Using VASP, LAK calculations were carried out for 9 crystals of space group I4/mcm. The table holds their calculated minimum direct gaps. All structures were taken from prior relaxations with r2SCAN. The mean atomic mass column followed directly from each formula and was not calculated.

| crystal | minimum direct gap (eV) | mean atomic mass (u) |
|---|---|---|
| GaInTe2 | 0.2 | 110 |
| Tl3SeO4F | 3.5 | 86 |
| Na3SeO4F | 4.6 | 26 |
| CuAgI2 | 0.7 | 106 |
| TlPbBr3 | 2.6 | 130 |
| K3SeO4F | 5.0 | 31 |
| HfPbO3 | 3.0 | 87 |
| SrHfO3 | 4.9 | 63 |
| InSe | 0.5 | 97 |

The largest minimum direct gap in the table belonged to K3SeO4F (5.0 eV), the smallest to GaInTe2 (0.2 eV). Where the minimum direct gap was larger, the mean atomic mass was usually lower. TlPbBr3 and InSe went against this tendency. TlPbBr3 had the larger minimum direct gap (2.6 eV against 0.5 eV), yet its mean atomic mass (130 u) was higher than that of InSe (97 u). The 5 crystals that contain oxygen had a mean minimum direct gap of 4.2 eV. The others had a mean of 1.0 eV.